Listed below are the surface energy, work function and density of states near the Fermi level of 16 films that contain nickel. All values were obtained from calculations with PBE in VASP 6.6.1.

```
crystal         crystal structure    film  surface energy (J/m²)  work function (eV)  DOS within 0.2 eV of the Fermi level (states/eV per atom)
Ga2Ni3Sb2(001)               C2/m  15.4 Å                    0.6               4.105                                                      0.419
NiPdSi2(100)                 P2_1   4.5 Å                    0.8               4.727                                                      0.439
Al5Ni3Cu2(110)             P4/mmm   4.1 Å                    1.4               4.653                                                      0.431
ZrNi(010)                    Cmcm  10.0 Å                    1.6               3.607                                                      0.926
Ni2SiGe(100)               Pmn2_1   8.5 Å                    1.6               4.642                                                      0.486
NiIrSiGe(100)              Pmn2_1   5.3 Å                    1.7               4.706                                                      0.496
TiNiCu(110)                  I4mm   8.9 Å                    1.7               4.477                                                      0.640
AlNi(11-20)                  R-3m   4.1 Å                    1.8               4.335                                                      0.897
MnNi(110)                  P4/mmm   6.1 Å                    1.8               4.512                                                      0.750
Zr2NiPt(010)               P2_1/m   8.4 Å                    1.8               3.936                                                      0.906
FeCoNi(11-20)                P3m1  10.0 Å                    2.1               4.805                                                      0.941
Co3NiSi4(100)                P2_1   8.9 Å                    2.2               4.785                                                      0.765
TiNiSi(100)                P4/nmm   7.2 Å                    2.4               4.254                                                      1.069
Ta2Ni(101)                 I4/mcm   5.8 Å                    2.7               4.152                                                      1.180
VNi2(010)                    Immm   8.9 Å                    2.8               4.505                                                      1.324
NiRu3(110)                 Cmc2_1   4.5 Å                    2.9               4.819                                                      1.643
```

The highest surface energy in the table is found for NiRu3(110) (2.9 J/m²), the lowest for Ga2Ni3Sb2(001) (0.6 J/m²). As a rule, the crystals with the higher density of states near the Fermi level are also those with the higher surface energy. An exception is found in ZrNi(010) and MnNi(110): ZrNi(010) has the higher density of states near the Fermi level of the two (0.926 states/eV per atom against 0.750 states/eV per atom), yet its surface energy is lower than that of MnNi(110) (1.6 J/m² against 1.8 J/m²).